Calculations with PBEsol in FLEUR MaX-R8.1 gave the Fermi velocity, density of states near the Fermi level, maximum atomic spin moment and degree of spin polarisation near the Fermi level of 6 crystals that contain chromium, which are listed in the table. All structures were taken from prior relaxations with PBE.

```
crystal           mean Fermi velocity (×10⁵ m/s)  DOS within 0.2 eV of the Fermi level (states/eV per atom)  max. spin moment of an atom (μB)  degree of spin polarisation (%)
TiCrO2 (P-3m1)                              1.84                                                      0.812                             3.330                               30
TiCrS2 (P-3m1)                              2.94                                                      0.790                             2.861                               10
CrSi2 (fluorite)                            4.48                                                      0.731                             2.299                                9
MnCrP2 (P-3m1)                              2.88                                                      0.619                             1.498                                5
TiCrSe2 (P-3m1)                             2.74                                                      0.639                             3.280                                4
TiCrTe2 (P-3m1)                             2.54                                                      0.646                             3.336                                1
```

The degree of spin polarisation near the Fermi level mostly rose with the density of states near the Fermi level across the table. TiCrTe2 and MnCrP2 went against this tendency. TiCrTe2 had the higher density of states near the Fermi level (0.646 states/eV per atom against 0.619 states/eV per atom), yet its degree of spin polarisation near the Fermi level (1 %) was lower than that of MnCrP2 (5 %). Down one group of the periodic table, the degree of spin polarisation near the Fermi level fell steadily: TiCrO2 30 %, TiCrS2 10 %, TiCrSe2 4 %, TiCrTe2 1 %. Across the table, the degree of spin polarisation near the Fermi level ranged from 1 % for TiCrTe2 to 30 % for TiCrO2.